Niobium-doped crystals compared by change in volume per atom, density of states near the Fermi level and distance to the site's neighbours

This entry collects calculated values of the change in volume per atom, density of states near the Fermi level and distance to the site's neighbours for 14 niobium-doped crystals. All calculations were carried out in the unnamed plane-wave code at the HSE06 level.

| crystal | crystal structure | defect | change in volume (%) | DOS within 0.4 eV of the Fermi level (states/eV per atom) | mean distance to neighbours (Å) |
|---|---|---|---|---|---|
| Bi | R-3m | Nb-doped, cell of 32 atoms | -4.40 | 0.3 | 2.992 |
| Ti2Pd | I4/mmm | Nb-doped, cell of 27 atoms | 0.55 | 0.5 | 2.948 |
| Au | fcc | Nb-doped, cell of 27 atoms | 0.12 | 0.4 | 2.887 |
| Ti | P6/mmm | Nb-doped, cell of 48 atoms | 0.16 | 0.7 | 2.878 |
| TiAl3 | Cu3Au type | Nb-doped, cell of 32 atoms | 0.18 | 0.4 | 2.815 |
| HfSi2 | Cmcm | Nb-doped, cell of 30 atoms | -0.95 | 0.2 | 2.747 |
| Ir3W | P6_3/mmc | Nb-doped, cell of 24 atoms | 0.39 | 0.4 | 2.741 |
| Ir | fcc | Nb-doped, cell of 36 atoms | 0.58 | 0.7 | 2.709 |
| TiAlCu2 | Heusler | Nb-doped, cell of 32 atoms | 0.46 | 0.3 | 2.652 |
| Ta2Ni3 | P4/nmm | Nb-doped, cell of 40 atoms | 0.01 | 0.3 | 2.578 |
| HfB2 | P6/mmm | Nb-doped, cell of 24 atoms | -1.06 | 0.1 | 2.490 |
| YZrN2 | R-3m | Nb-doped, cell of 28 atoms | -0.88 | 0.2 | 2.317 |
| Mo2C | P-31m | Nb-doped, cell of 27 atoms | 0.65 | 0.5 | 2.137 |
| Sc2C | CdI2 type | Nb-doped, cell of 27 atoms | -1.73 | 0.6 | 2.107 |

- At the upper end of the distance to the site's neighbours values stands Nb-doped Bi, with 2.992 Å. At the lower end stands Nb-doped Sc2C, with 2.107 Å.
- The density of states near the Fermi level does not appear to follow the distance to the site's neighbours in any systematic way for the crystals listed here.
- The distance to the site's neighbours hardly distinguishes Nb-doped Au (2.887 Å) from Nb-doped Ti (2.878 Å), whereas the density of states near the Fermi level does, being 0.4 states/eV per atom for the former and 0.7 states/eV per atom for the latter.
- A mean distance to the site's neighbours of 2.823 Å is found for the 4 entries that contain titanium, compared with 2.571 Å for the rest of the table.